Density, formation energy and mean nearest-neighbour distance of crystals of four elements

Calculated with PBE in VASP 6.6.1, the density, formation energy and mean nearest-neighbour distance of 10 crystals of four elements are listed here. Unlike the other columns, mean atomic mass is taken from the formula, not calculated.

| crystal | density (g/cm³) | formation energy (eV/atom) | mean atomic mass (u) | mean nearest-neighbour distance (Å) |
|---|---|---|---|---|
| SrMg2FeH8 (P-3m1) | 2.897 | −0.3787 | 16.7 | 1.7759 |
| Al6Cd4SO12 (I-43m) | 3.880 | −2.3422 | 36.3 | 1.8871 |
| CsTlAs2F12 (P-1) | 4.170 | −2.2912 | 44.7 | 1.9474 |
| AlGaIn3Sb5 (Pm) | 5.138 | −0.1199 | 105.0 | 2.7584 |
| MgZn4SnO6 (P3m1) | 5.197 | −1.5306 | 41.7 | 2.0245 |
| GaCd2CuSe4 (I-42m) | 5.356 | −0.5325 | 84.2 | 2.5209 |
| CdGeTeSe (R3m) | 6.285 | −0.2474 | 97.9 | 2.8629 |
| TiAl2PbO6 (P4/mmm) | 6.548 | −2.1909 | 40.5 | 1.9868 |
| GePb5Se2S4 (C2/m) | 7.182 | −0.4682 | 116.2 | 2.9169 |
| NiAgAu2Sn2 (Cmcm) | 11.162 | −0.0843 | 133.0 | 2.7483 |

Mean nearest-neighbour distance ranges from 1.7759 Å for SrMg2FeH8 to 2.9169 Å for GePb5Se2S4. As a rule, though not in every case, the crystals with a higher mean atomic mass also have a larger mean nearest-neighbour distance. NiAgAu2Sn2 and CdGeTeSe go against this tendency. The mean atomic mass of NiAgAu2Sn2 is 133.0 u and that of CdGeTeSe is 97.9 u, but the mean nearest-neighbour distance of NiAgAu2Sn2, 2.7483 Å, is smaller than that of CdGeTeSe, 2.8629 Å.

PBE usually overestimates volumes slightly and therefore underestimates densities slightly.